Computed formation energy, band gap and mean nearest-neighbour distance of crystals of space group I4_1/amd

Calculations with SIESTA at the WC level supply the formation energy, band gap and mean nearest-neighbour distance of the 10 crystals of space group I4_1/amd assembled in the table. Only the mean atomic mass is independent of the calculations, being determined by the formula alone.

```
crystal,formation energy (eV/atom),band gap (eV),mean atomic mass (u),mean nearest-neighbour distance (Å)
NbO2,-2.74,0.000,42,2.0059
LiAg,-0.21,0.000,57,2.7584
TiAl2,-0.44,0.000,34,2.7259
In2AgGe2,0.17,0.000,97,2.7959
HfCdN2,-1.06,0.665,80,2.2081
TiO2,-3.30,2.027,27,1.9301
CaCrO4,-2.53,2.252,26,1.7711
ScVO4,-3.13,2.555,27,1.7761
NbBO4,-2.75,2.626,28,1.5695
BaLi2O2,-2.09,2.645,37,1.9923
```

TiO2 has the lowest formation energy in the table, -3.30 eV/atom, whereas that of In2AgGe2, 0.17 eV/atom, is the highest. On the whole, the formation energy and the mean nearest-neighbour distance rise together: where the formation energy is higher, the mean nearest-neighbour distance is usually larger too. One pair that goes against it is CaCrO4 and TiO2. Although CaCrO4 has the higher formation energy, -2.53 eV/atom compared with -3.30 eV/atom, its mean nearest-neighbour distance of 1.7711 Å is smaller than the 1.9301 Å of TiO2. For the 6 crystals that contain oxygen, the mean formation energy comes to -2.76 eV/atom, and for the remaining crystals to -0.39 eV/atom. The band gaps reported here come from WC, which usually yields values smaller than those measured.